**A table of mean nearest-neighbour distance, surface energy and density of states near the Fermi level for films that contain titanium**

The table lists the mean nearest-neighbour distance, surface energy and density of states near the Fermi level of 8 films that contain titanium. All values were calculated with PBE in the unnamed code.

| crystal | crystal structure | film | mean nearest-neighbour distance (Å) | surface energy (J/m²) | DOS within 0.2 eV of the Fermi level (states/eV per atom) |
|---|---|---|---|---|---|
| Ti2N(100) | rutile | 19.8 Å | 2.06 | 2.8 | 0.737 |
| TiReSi(10-10) | P-62m | 13.8 Å | 2.50 | 2.8 | 0.597 |
| ZrTiSi2(010) | Pmn2_1 | 13.5 Å | 2.52 | 2.4 | 0.568 |
| HfTiN2(001) | Pmmn | 15.8 Å | 2.18 | 2.3 | 0.391 |
| TiV4Si3(101) | I4/mcm | 8.5 Å | 2.46 | 2.0 | 0.847 |
| TiAl6Mo(010) | C2/m | 9.5 Å | 2.67 | 1.8 | 0.551 |
| ZrTiC2(110) | P4/mmm | 20.5 Å | 2.23 | 1.4 | 0.142 |
| YTiO3(100) | Pnma | 11.4 Å | 2.03 | 1.1 | 0.274 |

Ordering the crystals by rising density of states near the Fermi level puts them roughly in order of rising surface energy too. Compare TiV4Si3(101) and TiReSi(10-10). The density of states near the Fermi level is 0.847 states/eV per atom for TiV4Si3(101) and 0.597 states/eV per atom for TiReSi(10-10), so TiV4Si3(101) has the higher density of states near the Fermi level. Still, its surface energy of 2.0 J/m² is lower than the 2.8 J/m² of TiReSi(10-10).